The table below lists the substitution energy, change in volume per atom and distance to the site's neighbours of 10 copper-doped crystals, as calculated with SevenNet-l3i5 in SevenNet 0.13.0.

```
crystal  crystal structure                                                                defect  substitution energy (eV)  change in volume (%)  mean distance to neighbours (Å)
MgTa2O6           P4_2/mnm                                            Cu-doped, cell of 36 atoms                      5.17                -0.088                            2.122
LaRu2          cubic Laves                                            Cu-doped, cell of 24 atoms                     -0.30                -0.261                            2.746
Cd2SeS                P3m1  Cu-doped, −2.4% biaxial strain in the (0001) plane, cell of 36 atoms                      1.03                -1.143                            2.391
NiSi2             fluorite                                            Cu-doped, cell of 24 atoms                      1.84                 1.918                            2.457
FeCoPt2             P4/mmm                                            Cu-doped, cell of 32 atoms                      0.14                -0.977                            2.708
MnAlFe2            Heusler                                            Cu-doped, cell of 32 atoms                      1.04                 0.799                            2.515
Co                     fcc                                            Cu-doped, cell of 27 atoms                      0.38                 0.075                            2.520
Co3NiB2               Cmmm                                            Cu-doped, cell of 36 atoms                      0.56                 0.280                            2.496
Mg3ZnO4               C2/m                                            Cu-doped, cell of 32 atoms                      2.03                -0.189                            2.169
VFeB2                 Amm2                                            Cu-doped, cell of 28 atoms                      1.43                 0.849                            2.244
```

The distance to the site's neighbours ranges from 2.122 Å for Cu-doped MgTa2O6 to 2.746 Å for Cu-doped LaRu2. The data indicate that substitution energy and distance to the site's neighbours tend to move in opposite directions. A higher substitution energy is mostly accompanied by a smaller distance to the site's neighbours.

One exception is Cu-doped NiSi2, compared with Cu-doped Cd2SeS. Although the substitution energy of Cu-doped NiSi2 is higher (1.84 eV against 1.03 eV), its distance to the site's neighbours (2.457 Å) is larger than that of Cu-doped Cd2SeS (2.391 Å). A mean distance to the site's neighbours of 2.575 Å is obtained for the 3 crystals that contain cobalt, against 2.378 Å for all others.

Defect energies are stated for neutral defects, with atoms exchanged with the pure elements.